# Calculated elastic constant C33, elastic constant C11 and formation energy of crystals that contain tantalum

We start with 20 crystals that contain tantalum. Their elastic constant C33, elastic constant C11 and formation energy were calculated with MACE-MPA-0 in MACE, and the table shows the results.

| crystal | structure | C33 (GPa) | C11 (GPa) | formation energy (eV/atom) |
|---|---|---|---|---|
| ZrTa2B3 | P-3m1 | 377.0 | 431 | -0.5821 |
| TaNb3B3C | R3m | 484.0 | 529 | -0.5914 |
| ZrTaSi2 | R-3m | 194.5 | 220 | -0.4399 |
| Ta5NbN6 | P-62m | 530.6 | 471 | -1.0253 |
| Ta3Co3SiGe2 | P-6 | 276.9 | 292 | -0.4392 |
| TaVC | P-3m1 | 486.9 | 460 | -0.5300 |
| TaCoSi2Ge2 | R3m | 269.9 | 181 | -0.1643 |
| Zr3Ta4C7 | R3m | 585.0 | 595 | -0.7752 |
| Ta2Co3Ag | R-3m | 267.4 | 341 | 0.1501 |
| Hf2TaAlO8 | I-4 | 314.7 | 388 | -3.3653 |
| Ta3Nb5N8 | P3m1 | 791.2 | 665 | -1.0921 |
| ZrTaNb4N6 | P3m1 | 726.7 | 628 | -1.1284 |
| Ba3Ta2SnO9 | P-3m1 | 133.0 | 183 | -2.8454 |
| Ta3CrMo2N6 | P3m1 | 671.3 | 569 | -0.6796 |
| Hf5TaC4 | P-3m1 | 268.2 | 377 | -0.7033 |
| TaCo6W | P-6m2 | 437.8 | 407 | -0.1437 |
| TaNbSi2 | R-3m | 178.6 | 236 | -0.1455 |
| HfTa2N3 | P-3m1 | 354.6 | 398 | -1.2401 |
| TaNbSiC | P4/mmm | 450.6 | 351 | 0.0037 |
| Li2TaNbO6 | P4/m | 423.1 | 223 | -2.6599 |

Of all the crystals in the table, Ta3Nb5N8 has the highest elastic constant C33, at 791.2 GPa, and Ba3Ta2SnO9 the lowest elastic constant C33, at 133.0 GPa. The elastic constant C33 follows the elastic constant C11 fairly well here. In most pairs of crystals, the one with the higher elastic constant C11 also has the higher elastic constant C33. Look at Hf5TaC4 and Li2TaNbO6 to see that the rule is not strict: Hf5TaC4 has a higher elastic constant C11 (377 GPa against 223 GPa), but a lower elastic constant C33 (268.2 GPa against 423.1 GPa). The mean elastic constant C33 is 614.9 GPa for the 5 crystals that contain nitrogen and 343.2 GPa for all other crystals in the table.